The following table gives the formation energy and minimum direct gap of 11 crystals of three elements, as calculated with r2SCAN+rVV10 in the unnamed code.

```
crystal           formation energy (eV/atom)  minimum direct gap (eV)
Ru2SiGe (P2_1)                        -0.464                     0.34
PtSnSe4 (Imma)                        -0.445                     0.59
TiSiS4 (P-4m2)                        -1.016                     1.56
SrNiO3 (P6_3mc)                       -2.000                     1.88
Ca3CdO4 (P4/mmm)                      -2.797                     2.77
CaTiO3 (R-3)                          -3.457                     4.16
TaGaO4 (P2/c)                         -2.745                     4.30
Ca5Br8Cl2 (P4/n)                      -2.549                     4.92
SrTa2O6 (P-31m)                       -3.291                     4.94
MgHfO3 (R3c)                          -3.488                     5.90
Cs2SiF6 (Fm-3m)                       -3.476                     8.14
```

A tendency was apparent for the minimum direct gap to be smaller in crystals whose formation energy was higher. A comparison of Ca5Br8Cl2 and Ca3CdO4 gave a contrary result: Ca5Br8Cl2 had a higher formation energy (-2.549 eV/atom, against -2.797 eV/atom for Ca3CdO4), but its minimum direct gap was larger (4.92 eV, against 2.77 eV). The formation energy was almost equal for CaTiO3 (-3.457 eV/atom) and Cs2SiF6 (-3.476 eV/atom), whereas the minimum direct gap was 4.16 eV for the former and 8.14 eV for the latter.